### Calculated distance to the site's neighbours, change in volume per atom and density of states near the Fermi level of point defects in crystals that contain nitrogen

Given below: distance to the site's neighbours, change in volume per atom and density of states near the Fermi level of 7 point defects in crystals that contain nitrogen. All values were calculated with PBEsol, using Quantum ESPRESSO.

| crystal | crystal structure | defect | mean distance to neighbours (Å) | change in volume (%) | DOS within 0.4 eV of the Fermi level (states/eV per atom) |
|---|---|---|---|---|---|
| TaNb7N8 | Pmm2 | 14.3% V | 2.14 | -2.259 | 0.2 |
| Zr4Ti4N5 | P-4m2 | V-doped, cell of 26 atoms | 2.14 | -0.549 | 0.6 |
| Ta2N | CdI2 type | O-doped, cell of 27 atoms | 2.22 | 0.169 | 0.4 |
| ZrHfN2 | P-6m2 | Na-doped, cell of 36 atoms | 2.35 | 0.304 | 0.3 |
| ZrN | NiAs type | 12.5% C | 2.28 | 1.000 | 0.3 |
| ZrHf3CN3 | R3m | Se-doped, cell of 32 atoms | 2.49 | 3.406 | 0.3 |
| Hf2Ti3C2N3 | Cm | 25% Si | 2.40 | 5.763 | 0.3 |

Average distance to the site's neighbours of the 3 crystals that contain hafnium: 2.41 Å. Of the others: 2.20 Å. The distance to the site's neighbours tends to be larger where the change in volume per atom is larger. Counterexample: ZrN with 12.5% C and Na-doped ZrHfN2. Change in volume per atom: 1.000 % and 0.304 %. Distance to the site's neighbours: 2.28 Å and 2.35 Å. So ZrN with 12.5% C has the larger change in volume per atom and yet the smaller distance to the site's neighbours.